### Net spin moments per atom of crystals that contain nitrogen

GPAW calculations with PBEsol supplied the net spin moments per atom of the 14 crystals that contain nitrogen tabulated below. The mean atomic mass is not a calculated result. It follows from the chemical formula.

```
crystal	structure	net moment per atom (μB)	mean atomic mass (u)
Fe3PdN	Pm-3m	1.589	57.59
Fe2N	P-3m1	1.102	41.90
TaNbCrN3	P3m1	0.334	61.31
TiFe3N	Pm-3m	0.262	45.88
Ta4Cr2N3	C2/m	0.204	96.65
Zr2VN3	Immm	0.191	45.90
Nb2CrWN4	Amm2	0.168	59.71
ZrTi3CrN5	Cm	0.163	35.69
Zr7VN8	P-3m1	0.118	50.10
Y2MoN2O2	P-6m2	0.107	47.68
Ti3CrMo2N6	P-6	0.036	39.29
ScNi4N5	P4/mmm	0.018	34.98
Ca3FeN3	P6_3/m	0.000	31.16
MnSiN2	Pna2_1	0.000	27.76
```

The mean atomic mass and the net spin moment per atom mostly rise together in this table. Against the trend, Nb2CrWN4 combines a higher mean atomic mass than Fe2N (59.71 u versus 41.90 u) with a smaller net spin moment per atom (0.168 μB versus 1.102 μB). Among the 4 crystals that contain iron, the net spin moment per atom averages 0.738 μB. The remaining crystals average 0.134 μB.